Calculated shear modulus, Poisson's ratio and bulk modulus for crystals of space group P2_1/c

Each row holds one of 16 crystals of space group P2_1/c, with its shear modulus, Poisson's ratio and bulk modulus as calculated by MACE-MPA-0 in MACE.

```
crystal    shear modulus (GPa)  Poisson's ratio  bulk modulus (GPa)
SnPTe3                    8.78            0.309               20.06
MgInPO5                  22.01            0.335               59.20
Li2ZnO2                  32.85            0.300               71.03
TaPO                     37.56            0.352              114.79
BaLa2ZrO6                39.12            0.304               86.60
CaMgO4                   41.01            0.336              111.26
Pt2SiGe                  51.25            0.359              164.83
Ge2O3                    52.04            0.273               97.47
FeTeS                    57.64            0.242               92.64
CaMg2WO6                 65.30            0.269              119.58
IrWO4                    70.67            0.363              233.70
YNbO4                    77.11            0.302              168.94
YTaO4                    85.21            0.294              178.60
TaIrO4                   91.30            0.344              262.46
ScNbO4                   92.36            0.297              197.23
HfVO4                    95.42            0.308              216.87
```

The bulk modulus varies without any clear dependence on the Poisson's ratio. The Poisson's ratio hardly separates Li2ZnO2 (0.300) from YNbO4 (0.302), yet their bulk moduli differ clearly, at 71.03 GPa and 168.94 GPa. The table's highest Poisson's ratio belongs to IrWO4 (0.363), its lowest to FeTeS (0.242).